## Crystals that contain titanium compared by shear modulus, minimum optical phonon frequency and longitudinal speed of sound

The values below are calculated with SevenNet-l3i5 in SevenNet and cover the shear modulus, minimum optical phonon frequency and longitudinal speed of sound of 16 crystals that contain titanium.

```
crystal,structure,shear modulus (GPa),min. optical phonon at Γ (cm⁻¹),longitudinal speed of sound (km/s)
Ca2TiTeO6,C2/m,62.4,-331.03,7.105
PbTiO3,cubic perovskite,86.6,-187.62,5.954
BaSr2Ti3O9,P-3m1,98.8,-163.69,7.482
ScTiBi2O6,R3,31.0,56.84,3.560
Ti2Ta3NbN6,P-6m2,124.4,58.10,6.481
Ti2TaWSi4,Pmm2,62.8,66.49,5.485
TiTaNb2O8,Pm,72.3,72.67,6.726
Ti4Cr3N7,C2/m,84.8,75.54,7.723
ZrTiMo2C4,C2/m,139.7,97.19,7.909
TiTaNbC3,Pm,179.9,103.40,7.687
TiSiGeSnO8,Imm2,115.2,114.67,8.281
HfTiN2,C2/m,129.8,121.77,6.765
Ti2NbN3,P-3m1,116.0,128.66,8.311
Hf2TiC3,Immm,178.4,131.43,6.807
TiSi2SnO8,I-4m2,81.5,149.01,8.372
Ti3CN2,C2/m,155.6,170.65,9.490
```

Of all crystals listed, Ti3CN2 shows the highest longitudinal speed of sound, at 9.490 km/s, while ScTiBi2O6 shows the lowest, at 3.560 km/s. The longitudinal speed of sound and the minimum optical phonon frequency follow a common tendency, with a higher longitudinal speed of sound generally going with a higher minimum optical phonon frequency. Compared with Ti2TaWSi4, Ca2TiTeO6 has a higher longitudinal speed of sound (7.105 km/s against 5.485 km/s) but a lower minimum optical phonon frequency (-331.03 cm⁻¹ against 66.49 cm⁻¹), contrary to the trend.

A negative frequency in this table stands for an imaginary mode and indicates that the crystal is not stable in the structure considered.